Values of density and density of states near the Fermi level are given for 12 crystals that contain arsenic. They were obtained from PW91 calculations run in SIESTA. The column of mean atomic mass is obtained directly from the composition.

```json
[
  {"crystal": "Ca3GeAs (Pm-3m)", "density (g/cm³)": 2.7, "DOS within 0.2 eV of the Fermi level (states/eV per atom)": 0.9, "mean atomic mass (u)": 54},
  {"crystal": "ZnCdAsCl (P-6m2)", "density (g/cm³)": 4.6, "DOS within 0.2 eV of the Fermi level (states/eV per atom)": 0.2, "mean atomic mass (u)": 72},
  {"crystal": "Cu2AuAsS4 (P-42m)", "density (g/cm³)": 5.3, "DOS within 0.2 eV of the Fermi level (states/eV per atom)": 0.5, "mean atomic mass (u)": 66},
  {"crystal": "GaInAsN (R3m)", "density (g/cm³)": 5.6, "DOS within 0.2 eV of the Fermi level (states/eV per atom)": 0.3, "mean atomic mass (u)": 68},
  {"crystal": "KCu4As2 (R-3m)", "density (g/cm³)": 5.7, "DOS within 0.2 eV of the Fermi level (states/eV per atom)": 0.3, "mean atomic mass (u)": 63},
  {"crystal": "MgPtAs2 (R3m)", "density (g/cm³)": 6.1, "DOS within 0.2 eV of the Fermi level (states/eV per atom)": 0.6, "mean atomic mass (u)": 92},
  {"crystal": "Cu2AuAsSe4 (P-42m)", "density (g/cm³)": 6.2, "DOS within 0.2 eV of the Fermi level (states/eV per atom)": 0.6, "mean atomic mass (u)": 89},
  {"crystal": "Cu2AuAsTe4 (P-42m)", "density (g/cm³)": 6.5, "DOS within 0.2 eV of the Fermi level (states/eV per atom)": 0.6, "mean atomic mass (u)": 114},
  {"crystal": "BaPd2As2 (P4/mmm)", "density (g/cm³)": 7.3, "DOS within 0.2 eV of the Fermi level (states/eV per atom)": 0.4, "mean atomic mass (u)": 100},
  {"crystal": "ZnPtAs2 (R3m)", "density (g/cm³)": 7.4, "DOS within 0.2 eV of the Fermi level (states/eV per atom)": 0.6, "mean atomic mass (u)": 103},
  {"crystal": "CdPtAs2 (R3m)", "density (g/cm³)": 7.5, "DOS within 0.2 eV of the Fermi level (states/eV per atom)": 0.6, "mean atomic mass (u)": 114},
  {"crystal": "BaRh2As2 (I4/mmm)", "density (g/cm³)": 7.5, "DOS within 0.2 eV of the Fermi level (states/eV per atom)": 0.7, "mean atomic mass (u)": 99}
]
```

Values of density along a group: Cu2AuAsS4 5.3 g/cm³, Cu2AuAsSe4 6.2 g/cm³, Cu2AuAsTe4 6.5 g/cm³. Each step down the group increases the density. The table shows a broad positive relation between mean atomic mass and density: a higher mean atomic mass usually accompanies a higher density. An exception is Cu2AuAsTe4: its mean atomic mass is higher than that of BaRh2As2 (114 u against 99 u), yet its density is lower (6.5 g/cm³ against 7.5 g/cm³). The crystal Cu2AuAsTe4 has the heavier atoms, yet it is the less dense of the two. This follows from the larger volume per atom of Cu2AuAsTe4: 29.07 Å³, against 21.85 Å³ for BaRh2As2. Another exception concerns ZnCdAsCl and KCu4As2. Although ZnCdAsCl has a higher mean atomic mass than KCu4As2 (72 u against 63 u), its density is lower: 4.6 g/cm³ against 5.7 g/cm³. Although its atoms are heavier, ZnCdAsCl is less dense than KCu4As2. The reason is the volume per atom, which is 25.80 Å³ for ZnCdAsCl and 18.35 Å³ for KCu4As2.